For each of 10 bismuth-doped crystals, the workflow calculated the maximum atomic spin moment and gap between filled and empty levels with HSE06, using VASP 6.6.1. The results are collected in the following table. The geometries entering the workflow had already been relaxed using PBEsol, not the method of the property calculations.

```
crystal,crystal structure,defect,max. spin moment of an atom (μB),gap between filled and empty levels (eV)
V2Pb3O8,C2,"Bi-doped, cell of 26 atoms",0.47,0.538
MgZn2CdS4,Amm2,"Bi-doped, cell of 32 atoms",0.33,0.862
AgCSN,C2/c,"Bi-doped, cell of 32 atoms",0.32,0.929
Sn2SeS3,R-3m,"Bi-doped, cell of 24 atoms",0.29,0.000
Sn3Se5S,–,"Bi-doped, sheet, cell of 27 atoms",0.23,0.047
Sc2Ge2O7,C2/m,"Bi-doped, cell of 33 atoms",0.23,1.750
CdHgTeS,R3m,"Bi-doped, cell of 28 atoms",0.21,0.000
CdTe,zinc blende,"Bi-doped, cell of 32 atoms",0.21,0.000
ZrO2,Ccce,"Bi-doped, +2% biaxial strain in the (110) plane, cell of 24 atoms",0.20,1.069
Si5GeN8,I-4,"Bi-doped, cell of 28 atoms",0.16,0.840
```

A mean gap between filled and empty levels of 1.119 eV is found for the 3 crystals that contain oxygen, and one of 0.383 eV for the remaining crystals. The maximum atomic spin moment gives little indication of the gap between filled and empty levels here, since the two do not follow each other in any clear way.